Crystals of space group I-42m: lattice parameter a and band gap

For 10 crystals of space group I-42m I calculated the lattice parameter a and band gap with r2SCAN+D4, running the calculations in the unnamed code. The table lists the results. Unlike the other columns, the mean atomic mass needs no calculation beyond the formula.

```
crystal     mean atomic mass (u)  a (Å)  band gap (eV)
In4CN2O                    64.41   4.99           0.00
KAg2AsO4                   49.22   5.92           0.63
Zn2AlAgO4                  41.20   4.81           0.78
ZnCd3Se4                   89.81   6.43           1.26
Zn2GaAgSe4                 78.03   5.80           1.32
Zn2AlCuTe4                 91.46   6.05           1.71
Zn3CdSe4                   78.05   5.98           1.81
Ga4CN2O                    41.86   4.51           2.04
Al4CN2O                    20.49   4.38           2.48
Mg2GaAgS4                  44.31   5.72           2.67
```

As a rule, the lattice parameter a is larger where the mean atomic mass is higher, though not in every case. This does not hold for In4CN2O and KAg2AsO4: In4CN2O has the higher mean atomic mass of the two, 64.41 u against 49.22 u, and still the smaller lattice parameter a, 4.99 Å against 5.92 Å. In the series Al4CN2O 4.38 Å, Ga4CN2O 4.51 Å, In4CN2O 4.99 Å, only one element changes, moving down a group of the periodic table, and the lattice parameter a rises at every step.